Crystals that contain vanadium: longitudinal speed of sound, Poisson's ratio, Young's modulus and effective hole mass

For 10 crystals that contain vanadium, the longitudinal speed of sound, Poisson's ratio, Young's modulus and effective hole mass were calculated with PBEsol in the unnamed plane-wave code. The results are listed in the table below.

| crystal | structure | longitudinal speed of sound (km/s) | Poisson's ratio | Young's modulus (GPa) | hole mass (mₑ) |
|---|---|---|---|---|---|
| Ca3VS4 | Pm-3m | 6.513 | 0.2228 | 112.6 | 2.2 |
| Ca3VO4 | Pm-3m | 7.941 | 0.2234 | 216.5 | 3.3 |
| Ca3VSe4 | Pm-3m | 4.967 | 0.2312 | 92.2 | 2.1 |
| Sr3VO4 | Pm-3m | 6.118 | 0.2448 | 164.2 | 3.9 |
| Li4TaNbVBiO12 | R3 | 5.719 | 0.2613 | 160.1 | 2.0 |
| Ta3VO10 | P1 | 5.286 | 0.2703 | 173.5 | 3.9 |
| Li4TaV2BiO12 | R3 | 5.483 | 0.2869 | 134.9 | 1.6 |
| ScVPb2O6 | Amm2 | 4.184 | 0.3133 | 93.7 | 0.5 |
| Mg2V2O7 | C2/m | 7.159 | 0.3274 | 114.9 | 2.0 |
| NbVMn2O7 | Cm | 5.963 | 0.3619 | 89.3 | 1.2 |

In the series Ca3VO4 3.3 mₑ, Ca3VS4 2.2 mₑ, Ca3VSe4 2.1 mₑ, one element is replaced at each step by the next element down its group, and the effective hole mass decreases every time. As a rule, a larger effective hole mass goes with a higher Young's modulus, though not in every case. The tendency does not hold for Ca3VSe4 and Li4TaV2BiO12. The effective hole mass of Ca3VSe4, 2.1 mₑ, is larger than that of Li4TaV2BiO12, 1.6 mₑ, but its Young's modulus, 92.2 GPa, is lower than the 134.9 GPa of Li4TaV2BiO12. In the same way, the Young's modulus of Ca3VS4 (112.6 GPa) is lower than that of Li4TaNbVBiO12 (160.1 GPa), even though Ca3VS4 has the larger effective hole mass of the two (2.2 mₑ and 2.0 mₑ respectively).